# Net spin moment per atom, degree of spin polarisation near the Fermi level and density of states near the Fermi level of crystals of three elements

Here we look at 10 crystals of three elements. Their net spin moment per atom, degree of spin polarisation near the Fermi level and density of states near the Fermi level were calculated with MS2, using VASP, and are given in the table. The mean atomic mass in the table is not a calculated result, since it follows directly from the formula.

| crystal | structure | net moment per atom (μB) | degree of spin polarisation (%) | mean atomic mass (u) | DOS within 0.2 eV of the Fermi level (states/eV per atom) |
|---|---|---|---|---|---|
| ZrCrN2 | P4/mmm | 0.655 | 1.16 | 42.8 | 0.3 |
| CdNi2Ru | Heusler | 0.586 | 29.88 | 82.7 | 0.9 |
| ZrVN2 | P4/mmm | 0.515 | 20.39 | 42.5 | 0.3 |
| SrRuS3 | cubic perovskite | 0.495 | 60.88 | 57.0 | 0.6 |
| AlFe3B | Pm-3m | 0.458 | 26.19 | 41.1 | 0.3 |
| GaNi2Ru | Heusler | 0.437 | 34.11 | 72.0 | 0.9 |
| SrRuO3 | cubic perovskite | 0.400 | 88.02 | 47.3 | 0.2 |
| BaCrO3 | cubic perovskite | 0.400 | 100.00 | 47.5 | 0.7 |
| HfCoSi | half-Heusler | 0.335 | 89.56 | 88.5 | 0.7 |
| NbCrN2 | P-6m2 | 0.230 | 80.02 | 43.2 | 0.5 |

The degree of spin polarisation near the Fermi level ranges from 1.16 % for ZrCrN2 up to 100.00 % for BaCrO3. In general, the net spin moment per atom goes down as the degree of spin polarisation near the Fermi level goes up, although not in every case. BaCrO3 and NbCrN2 depart from this pattern. The degree of spin polarisation near the Fermi level is higher for BaCrO3 (100.00 %) than for NbCrN2 (80.02 %), yet the net spin moment per atom of BaCrO3, at 0.400 μB, is larger than the 0.230 μB found for NbCrN2.